# Calculated maximum zone-centre phonon frequency without LO shift, minimum optical phonon frequency, volume per atom and band gap of crystals of space group Immm

Here we look at 6 crystals of space group Immm. Their maximum zone-centre phonon frequency without LO shift, minimum optical phonon frequency, volume per atom and band gap, given in the table, come from calculations with PBE carried out in Quantum ESPRESSO 7.5.

```
crystal,"max. phonon at Γ, no LO shift (cm⁻¹)",min. optical phonon at Γ (cm⁻¹),volume per atom (Å³),band gap (eV)
LiC,1896,287,11.74,3.3
NaO,820,174,13.78,1.9
CsO,788,61,27.43,1.7
Na2PtO2,529,121,14.16,1.4
YSc2In2N5,572,93,12.80,1.0
Ag2PdO2,456,32,14.27,0.0
```

If we order the crystals by band gap, the maximum zone-centre phonon frequency without LO shift mostly increases along the list, so a larger band gap tends to come with a higher maximum zone-centre phonon frequency without LO shift. A case that runs against it is Na2PtO2, whose band gap of 1.4 eV exceeds the 1.0 eV of YSc2In2N5, while its maximum zone-centre phonon frequency without LO shift of 529 cm⁻¹ is lower than the value for YSc2In2N5, 572 cm⁻¹. The band gap is largest for LiC, at 3.3 eV, and smallest for Ag2PdO2, at 0.0 eV.